Calculated change in volume per atom, distance to the site's neighbours and maximum gap near the Fermi level for rhenium-doped crystals that contain oxygen

The values below were calculated, not measured. They cover change in volume per atom, distance to the site's neighbours and maximum gap near the Fermi level for 10 rhenium-doped crystals that contain oxygen and were obtained with r2SCAN in the unnamed code.

```
crystal	crystal structure	defect	change in volume (%)	mean distance to neighbours (Å)	max. gap near the Fermi level (eV)
Bi2SeO2	I4/mmm	Re-doped, cell of 45 atoms	1.50	1.929	0.355
PbTiO3	P4mm	Re-doped, cell of 40 atoms	0.05	2.454	0.812
SrTiO3	I4/mcm	Re-doped, cell of 40 atoms	0.65	1.978	1.272
TaNO	C2/m	Re-doped, cell of 36 atoms	-0.24	2.018	1.898
ScTaO4	P2/c	Re-doped, cell of 24 atoms	-0.23	1.975	2.070
TaInO4	P2/c	Re-doped, cell of 24 atoms	-0.18	1.974	2.110
LiNbO3	R3c	Re-doped, cell of 40 atoms	-0.73	1.962	2.124
ZrO2	P4_2/nmc	Re-doped, cell of 48 atoms	-1.00	1.985	2.144
SiO2	P4_2/mnm	Re-doped, cell of 48 atoms	2.64	1.946	2.540
MgO	rock salt	Re-doped, cell of 54 atoms	0.68	2.185	3.396
```

In maximum gap near the Fermi level, the table spanned 0.355 eV (Re-doped Bi2SeO2) to 3.396 eV (Re-doped MgO). The change in volume per atom and the maximum gap near the Fermi level did not follow each other in any clear way here.